### Point defects in crystals that contain nitrogen: distance to the site's neighbours, density of states near the Fermi level and change in volume per atom

Calculated values of distance to the site's neighbours, density of states near the Fermi level and change in volume per atom are given below for 10 point defects in crystals that contain nitrogen. All were obtained with PBE using VASP.

| crystal | crystal structure | defect | mean distance to neighbours (Å) | DOS within 0.4 eV of the Fermi level (states/eV per atom) | change in volume (%) |
|---|---|---|---|---|---|
| SrFeNO2 | P4/mmm | 25% C | 1.793 | 0.488 | 0.894 |
| TiNb2CN2 | P-3m1 | Pb-doped, cell of 24 atoms | 2.377 | 0.406 | 5.919 |
| W3MoN4 | P-6m2 | F-doped, cell of 24 atoms | 2.389 | 0.458 | 2.413 |
| TaMo2N3 | Pmm2 | 12.5% Nb | 2.211 | 0.444 | -0.050 |
| HfN | rock salt | 12.5% W | 2.284 | 0.315 | -1.581 |
| Zr4C3N | R-3m | S-doped, cell of 32 atoms | 2.512 | 0.194 | 2.809 |
| TaNb2CN2 | P3m1 | 12.5% Bi | 2.457 | 0.419 | 3.760 |
| Zr2HfCN2 | I4mm | W-doped, cell of 30 atoms | 2.297 | 0.253 | -0.904 |
| Hf2TiCN2 | P3m1 | 8.33% Zr | 2.298 | 0.290 | 0.221 |
| ZrHfN2 | Pmma | 25% Pb | 2.520 | 0.305 | 5.792 |

Crystals with a larger change in volume per atom tend to have a larger distance to the site's neighbours as well. This tendency is not followed by SrFeNO2 with 25% C and W-doped Zr2HfCN2. Although SrFeNO2 with 25% C has the larger change in volume per atom (0.894 % against -0.904 %), its distance to the site's neighbours is smaller (1.793 Å against 2.297 Å). The change in volume per atom ranges from -1.581 % for HfN with 12.5% W to 5.919 % for Pb-doped TiNb2CN2.